**Maximum gap near the Fermi level and maximum atomic spin moment for a set of point defects in crystals that contain fluorine**

We report calculated maximum gap near the Fermi level and maximum atomic spin moment for 8 point defects in crystals that contain fluorine. Calculations used r2SCAN+D3(BJ) in the unnamed plane-wave code.

| crystal | crystal structure | defect | max. gap near the Fermi level (eV) | max. spin moment of an atom (μB) |
|---|---|---|---|---|
| LuYO2F2 | R3m | Se-doped, cell of 24 atoms | 4.8 | 0.522 |
| Cs3RbF4 | Pm-3m | F vacancy (next to 6 Cs), cell of 31 atoms | 5.2 | 0.023 |
| RbBe2BO3F2 | R32 | F vacancy, cell of 35 atoms | 4.9 | 0.059 |
| LiF | rock salt | O-doped, cell of 54 atoms | 8.6 | 0.760 |
| MgInAg2F7 | Imma | Hg-doped, cell of 44 atoms | 1.7 | 0.338 |
| SnF4 | I4/mmm | Al-doped, cell of 25 atoms | 4.4 | 0.258 |
| MgRhF6 | R-3 | Sb-doped, cell of 32 atoms | 2.1 | 0.422 |
| GaInF6 | R-3 | Cd-doped, cell of 32 atoms | 5.0 | 0.178 |

No correlation between maximum atomic spin moment and maximum gap near the Fermi level can be identified from these values.